Scope: 13 films that contain lead. Quantities: electron affinity and minimum direct gap. Method: LDA, run in CP2K 2026.2. The geometries used here come from an earlier relaxation with PBE.

| crystal | crystal structure | film | electron affinity (eV) | minimum direct gap (eV) |
|---|---|---|---|---|
| PbSeO3(001) | P2_1/m | 6.4 Å | 2.585 | 3.7 |
| ZrTiPb2O6(010) | Amm2 | 8.0 Å | 3.042 | 2.5 |
| K2Pb2SbP(11-20) | P3m1 | 4.4 Å | 3.043 | 0.9 |
| CdPbTeSe(11-20) | R3m | 6.5 Å | 3.639 | 1.7 |
| MgPbSeS(11-20) | R3m | 8.1 Å | 3.640 | 1.9 |
| CaAl2SiPb(11-20) | P3m1 | 8.7 Å | 3.679 | 0.4 |
| TiSnPb2O6(010) | Amm2 | 12.0 Å | 3.755 | 2.0 |
| Pb2SeS(110) | P4mm | 12.3 Å | 3.780 | 1.1 |
| Sn4PbSe5(100) | I4/mmm | 4.3 Å | 3.888 | 1.3 |
| SnPb4Se5(11-20) | R-3m | 8.7 Å | 4.028 | 0.9 |
| Si3PbC4(11-20) | P3m1 | 8.1 Å | 4.191 | 0.3 |
| SiPbC2(11-20) | P3m1 | 3.4 Å | 4.461 | 0.7 |
| PbS(10-10) | P6_3mc | 7.1 Å | 4.528 | 0.7 |

Crystals with a larger minimum direct gap mostly have a smaller electron affinity. One exception is TiSnPb2O6(010) against K2Pb2SbP(11-20): TiSnPb2O6(010) has the larger minimum direct gap (2.0 eV against 0.9 eV), yet its electron affinity is larger (3.755 eV against 3.043 eV). PbSeO3(001) has the largest minimum direct gap in the table, 3.7 eV, and Si3PbC4(11-20) the smallest, 0.3 eV.